### Results on shear modulus, volume per atom, bulk modulus and Poisson's ratio for crystals that contain palladium

The table below lists the shear modulus, volume per atom, bulk modulus and Poisson's ratio of 12 crystals that contain palladium, as calculated with SevenNet-0 in SevenNet.

\begin{tabular}{lrrrrr}
\hline
crystal & structure & shear modulus (GPa) & volume per atom (Å³) & bulk modulus (GPa) & Poisson's ratio \\
\hline
Ni4Pd & C2/m & 59.17 & 11.79 & 216 & 0.3743 \\
YbPdPt4 & Cmmm & 51.04 & 18.28 & 153 & 0.3501 \\
Co2Cu4PdPt & P4mm & 45.32 & 12.58 & 151 & 0.3636 \\
HfCo2PdSi4 & Pm & 43.78 & 13.87 & 145 & 0.3633 \\
FeCoPd2 & Pmmm & 39.13 & 13.60 & 117 & 0.3495 \\
Co3Pd2 & C2/m & 38.86 & 13.00 & 169 & 0.3934 \\
AlPd & R-3m & 35.48 & 15.29 & 159 & 0.3964 \\
TaPd & R-3m & 33.57 & 16.71 & 213 & 0.4250 \\
Ti3CoPd2Ge3 & Amm2 & 33.53 & 15.17 & 134 & 0.3846 \\
Ti2PdRuGe4 & Pm & 33.06 & 16.22 & 137 & 0.3880 \\
In2Pd3Bi2 & C2/m & 14.84 & 22.59 & 79 & 0.4118 \\
Rb4Ni3Pd3S8 & C2 & 6.41 & 24.83 & 21 & 0.3612 \\
\hline
\end{tabular}

- The values of volume per atom are bounded by those of Rb4Ni3Pd3S8 and Ni4Pd, at 24.83 Å³ and 11.79 Å³ respectively.
- The table shows a tendency for the shear modulus to decrease as the volume per atom increases, though not without exceptions.
- YbPdPt4 and Co3Pd2 form an exception: the larger volume per atom belongs to YbPdPt4 (18.28 Å³, compared with 13.00 Å³), whereas its shear modulus (51.04 GPa) is higher than that of Co3Pd2 (38.86 GPa).
- For the 5 entries that contain cobalt, the mean volume per atom amounts to 13.64 Å³, as against 17.96 Å³ for the remainder.